# Overview of point defects in crystals that contain chromium with calculated change in volume per atom and distance to the site's neighbours

The values in this table come from MACE-MPA-0 calculations in MACE and cover the change in volume per atom and distance to the site's neighbours of 12 point defects in crystals that contain chromium.

| crystal | crystal structure | defect | change in volume (%) | mean distance to neighbours (Å) |
|---|---|---|---|---|
| ZrTi3Cr2N6 | P2/m | 16.7% C | 0.190 | 2.053 |
| Cr2O3 | R-3c | Mn-doped, cell of 40 atoms | 0.819 | 2.134 |
| MgMnCr4Se8 | F-43m | Co-doped, cell of 28 atoms | -1.757 | 2.455 |
| Ta2V2CrN5 | P3m1 | 20% C | 1.404 | 2.168 |
| CrBO3 | R-3c | Sn-doped, cell of 40 atoms | 2.264 | 2.088 |
| NbCrP | Pnma | 25% Zr | 2.612 | 2.849 |
| CrN | I4/mmm | C-doped, cell of 32 atoms | -1.128 | 1.937 |
| LaCrO3 | R-3c | Pb-doped, cell of 40 atoms | -0.173 | 2.758 |
| ZrTi5CrN7 | I4mm | 10% Fe | -0.466 | 2.111 |
| HfCr3N4 | Pm-3m | Zr-doped, cell of 32 atoms | 1.163 | 2.226 |
| Cr2CoO4 | spinel | Sb-doped, cell of 28 atoms | 3.782 | 2.136 |
| Ti3Cr2N5 | R-3m | 20% C | 0.691 | 2.106 |

In this table, the change in volume per atom and the distance to the site's neighbours show no clear relation. Of all entries, Sb-doped Cr2CoO4 reaches the largest change in volume per atom (3.782 %), while Co-doped MgMnCr4Se8 shows the smallest (-1.757 %).